We calculated the volume per atom and lattice parameter c of 8 crystals of space group P6_3cm that contain oxygen. The method was MACE-MPA-0, and the program was MACE. The results fill the table below. The mean atomic mass is not a calculated result. It follows directly from each formula.

| crystal | volume per atom (Å³) | c (Å) | mean atomic mass (u) |
|---|---|---|---|
| Li8SiO6 | 9.4 | 10.793 | 12.0 |
| Li8CoO6 | 9.7 | 10.849 | 14.0 |
| Li8GeO6 | 9.7 | 10.889 | 14.9 |
| Li8RhO6 | 9.8 | 10.747 | 17.0 |
| Li8TiO6 | 9.9 | 10.945 | 13.3 |
| Li8IrO6 | 10.0 | 10.843 | 22.9 |
| ScAgO3 | 12.7 | 11.425 | 40.2 |
| YAgO3 | 14.2 | 11.565 | 49.0 |

There is a clear trend. A larger volume per atom tends to come with a higher mean atomic mass. A few crystals may break it. Not every crystal fits. Li8TiO6 has a larger volume per atom than Li8GeO6, 9.9 Å³ against 9.7 Å³. Yet its mean atomic mass is lower, 13.3 u against 14.9 u.

The series Li8CoO6 9.7 Å³, Li8RhO6 9.8 Å³, Li8IrO6 10.0 Å³ swaps one element for the next one down its group. The volume per atom increases at each step. YAgO3 has the largest volume per atom in the table, at 14.2 Å³. Li8SiO6 has the smallest, at 9.4 Å³.